Using PBEsol in GPAW, we calculated the band gap and mean nearest-neighbour distance of 16 films with (010) faces, and the results are collected in the table below.

| crystal | crystal structure | film | band gap (eV) | mean nearest-neighbour distance (Å) |
|---|---|---|---|---|
| AlInP2(010) | Cm | 4.0 Å | 2.061 | 2.351 |
| WMoO4(010) | Cmmm | 7.0 Å | 0.000 | 1.930 |
| Zn3SeS2(010) | Imm2 | 11.6 Å | 1.963 | 2.302 |
| ZrHfC2(010) | Pmmn | 9.3 Å | 0.000 | 2.269 |
| HfTiCrN3(010) | Imm2 | 6.5 Å | 0.000 | 2.076 |
| ZnBeTeS(010) | Cm | 3.9 Å | 3.008 | 2.174 |
| Al3As2P(010) | Imm2 | 17.9 Å | 0.875 | 2.398 |
| Hf2TaC3(010) | Immm | 9.1 Å | 0.000 | 2.208 |
| CuBiS2(010) | Pnma | 7.8 Å | 0.500 | 2.307 |
| In4AsP3(010) | Cm | 4.2 Å | 1.874 | 2.494 |
| TiTaAl4(010) | Amm2 | 7.8 Å | 0.000 | 2.735 |
| In2BiSb(010) | P2_1/m | 7.2 Å | 0.000 | 3.092 |
| Ca2Ge2Te3Se3(010) | Cm | 7.2 Å | 0.521 | 2.654 |
| Al4SbAs2P(010) | Cm | 4.1 Å | 1.794 | 2.391 |
| WMo(010) | Cmmm | 8.9 Å | 0.000 | 2.654 |
| YVPb2O6(010) | Amm2 | 6.2 Å | 2.293 | 1.943 |

Plotting the band gap against the mean nearest-neighbour distance for these crystals would give a scatter with no clear trend.